**Band gaps of crystals that contain gallium, calculated values**

For this sheet I ran revPBE calculations in SIESTA 5.4.2 on 12 crystals that contain gallium. The table gives the resulting band gaps. I took the crystal structures from earlier relaxations with PBEsol. The column of mean atomic mass needs no calculation, since the formula determines it.

```
crystal            band gap (eV)  mean atomic mass (u)
GaInAs2 (Pmc2_1)             0.2                    84
AlGaInAs3 (Cm)               0.8                    73
Sc3GaN4 (R-3m)               0.4                    33
GaPd2Sb (Pmn2_1)             0.0                   101
GaP (zinc blende)            1.7                    50
GaIn2Te2Se (P3m1)            0.0                   106
Ga3SbAs2 (Imm2)              0.4                    80
Ga2In2AsN3 (Pm)              0.0                    61
Ga2O3 (C2/m)                 2.3                    37
AlGaO3 (I4/mcm)              0.7                    29
YAl3Ga2N6 (P3m1)             0.6                    33
Ga2W2BC (Amm2)               0.0                    88
```

Crystals with a larger band gap mostly have a lower mean atomic mass. One counterexample is AlGaInAs3 compared with Sc3GaN4. Its band gap is larger (0.8 eV versus 0.4 eV), while its mean atomic mass is higher (73 u versus 33 u). Likewise, Ga2O3 has a larger band gap than AlGaO3 (2.3 eV against 0.7 eV), but I find its mean atomic mass to be higher: 37 u against 29 u. revPBE usually underestimates band gaps compared with measurement.